Crystals that contain oxygen: density and band gap

The following table collects calculated density and band gap for 14 crystals that contain oxygen. We obtain them with vdW-DF in SIESTA. The mean atomic mass in the table follows from the formula rather than from the calculations.

| crystal | structure | density (g/cm³) | mean atomic mass (u) | band gap (eV) |
|---|---|---|---|---|
| SiO2 | Pbcn | 4.11 | 20.03 | 4.967 |
| Si2N2O | Cmc2_1 | 2.74 | 20.04 | 5.210 |
| CaTiO3 | cubic perovskite | 3.75 | 27.19 | 1.847 |
| Cu2P2O7 | C2/m | 3.86 | 27.37 | 0.338 |
| Ti2N2O | Cmc2_1 | 2.74 | 27.95 | 2.052 |
| RbKBrNO8 | I-4m2 | 2.85 | 28.87 | 0.000 |
| AlCuO2 | P6_3/mmc | 4.79 | 30.63 | 1.787 |
| CsKBrNO8 | I-4m2 | 3.08 | 32.83 | 0.000 |
| SrTiO3 | P4mm | 4.81 | 36.70 | 1.823 |
| WMoO5 | Amm2 | 6.19 | 51.40 | 0.000 |
| ZrHf2VO8 | Cmmm | 6.97 | 52.26 | 0.000 |
| HfSn3O8 | P-42m | 7.40 | 55.22 | 1.169 |
| CsReO4 | I4_1/amd | 4.69 | 63.85 | 4.082 |
| WO2 | rutile | 10.33 | 71.95 | 0.000 |

Crystals with a higher density mostly have a higher mean atomic mass as well. SiO2 runs against this tendency: its density is higher than that of Ti2N2O (4.11 g/cm³ against 2.74 g/cm³), yet its mean atomic mass is lower (20.03 u against 27.95 u). Why is Ti2N2O less dense than SiO2 even though its atoms are heavier? Its atoms take up more room, 17.0 Å³ per atom against 8.1 Å³, and this explains the result. Crystals that contain nitrogen, 4 in this table, reach a mean density of 2.85 g/cm³, while the others average 5.69 g/cm³.